For 16 point defects in crystals that contain vanadium, the defect formation energy and density of states near the Fermi level were calculated with r2SCAN using VASP, and the results are collected in the table below.

\begin{tabular}{lrrrr}
\hline
crystal & crystal structure & defect & defect formation energy (eV) & DOS within 0.4 eV of the Fermi level (states/eV per atom) \\
\hline
V5Mo & P-3m1 & V-on-Mo antisite, cell of 36 atoms & -0.02 & 1.4 \\
VW2N3 & Amm2 & N vacancy (next to 6 W), cell of 29 atoms & 0.17 & 0.4 \\
V5P3N & P6\_3/mcm & V vacancy (8-fold site), cell of 35 atoms & 0.52 & 0.8 \\
Ta2VC3 & I4/mmm & C vacancy (next to 5 Ta and 1 V), cell of 29 atoms & 0.71 & 0.4 \\
Ta2VB6 & R-3m & V vacancy, cell of 35 atoms & 0.74 & 0.3 \\
V2AlC & P6\_3/mmc & V-on-Al antisite, cell of 32 atoms & 0.92 & 0.6 \\
V2Mo8Si3Ge3 & C2 & Mo vacancy (9-fold site), cell of 31 atoms & 1.53 & 0.6 \\
V3Al2WC2 & P3m1 & W vacancy, cell of 31 atoms & 1.76 & 0.5 \\
VCoNiSi3 & R3m & V vacancy (4-fold site), cell of 35 atoms & 1.80 & 0.3 \\
ZrVP & Pnma & V vacancy, cell of 23 atoms & 1.95 & 0.5 \\
V15Ru & Pm-3m & V vacancy (site 4 of 4), cell of 31 atoms & 2.68 & 1.3 \\
Ti3VSi2C2 & P3m1 & C vacancy (next to 6 Ti), cell of 31 atoms & 2.95 & 0.5 \\
V4W3 & I4/mmm & W vacancy (14-fold site), cell of 34 atoms & 3.59 & 1.1 \\
V3Mo5 & Im-3m & Mo vacancy (next to 2 Mo and 6 V), cell of 31 atoms & 3.83 & 0.8 \\
V2RuMo & Heusler & Ru vacancy, cell of 31 atoms & 4.00 & 0.6 \\
TaNbVC3 & P3m1 & Nb vacancy, cell of 23 atoms & 4.33 & 0.3 \\
\hline
\end{tabular}

The defect formation energy ranges from -0.02 eV for the V-on-Mo antisite in V5Mo up to 4.33 eV for the Nb vacancy in TaNbVC3. No clear relationship between the defect formation energy and the density of states near the Fermi level emerges from this table.

All defects are taken as neutral, with energies referred to exchange of atoms with the pure elements.